Listed are 19 crystals that contain zinc with their formation energy, band gap and volume per atom, all calculated with PBE+D3(BJ) as implemented in VASP.

```
crystal             formation energy (eV/atom)  band gap (eV)  volume per atom (Å³)
ZnCdI2Br2 (Pmm2)                       −0.9188          1.942                 34.14
BaZn (CsCl type)                       −0.1455          0.000                 32.49
HgZnTe2 (P3m1)                         −0.2041          0.000                 31.56
CaZn2CdBr8 (P-1)                       −1.3249          2.891                 27.71
ZnBi2Se4 (R-3m)                        −0.4027          0.217                 25.30
Zn2Ga2Te5 (P-3m1)                      −0.1797          0.000                 24.45
Na2ZnSiSe4 (P-3m1)                     −0.3448          0.000                 24.15
Zn2Ga2S5 (P-3m1)                       −0.6382          0.000                 17.37
ZnSn3O4 (I4mm)                         −1.2696          1.259                 17.05
ZnSnO2 (Pmm2)                          −1.1680          1.287                 16.45
Zn2Cd3Sn3O8 (P4mm)                     −0.9828          0.000                 16.08
MgZnSn2O4 (P4/nmm)                     −1.5484          1.374                 14.64
LiZn2 (P6/mmm)                         −0.1852          0.000                 14.16
ZnSnN2 (R3m)                            0.0574          0.000                 13.73
ZnO (P4/nmm)                           −1.0181          0.000                 13.40
ZnCu (CsCl type)                       −0.0924          0.000                 12.40
MgZnBiSbN4 (I-4m2)                      0.2125          0.000                 12.36
Zn3CdO4 (P4mm)                         −0.9321          0.000                 12.18
ZnO (zinc blende)                      −1.4411          0.647                 12.13
```

Among these crystals, the highest formation energy belongs to MgZnBiSbN4 and the lowest formation energy to MgZnSn2O4. The formation energy tends to run against the band gap: a larger band gap usually comes with a lower formation energy. Compare ZnBi2Se4 with ZnO (P4/nmm): the band gap is 0.217 eV against 0.000 eV, while the formation energy is −0.4027 eV/atom against −1.0181 eV/atom, so the formation energy of ZnBi2Se4 is higher despite its larger band gap. The 7 crystals that contain oxygen have a mean formation energy of −1.1943 eV/atom, the others one of −0.3472 eV/atom.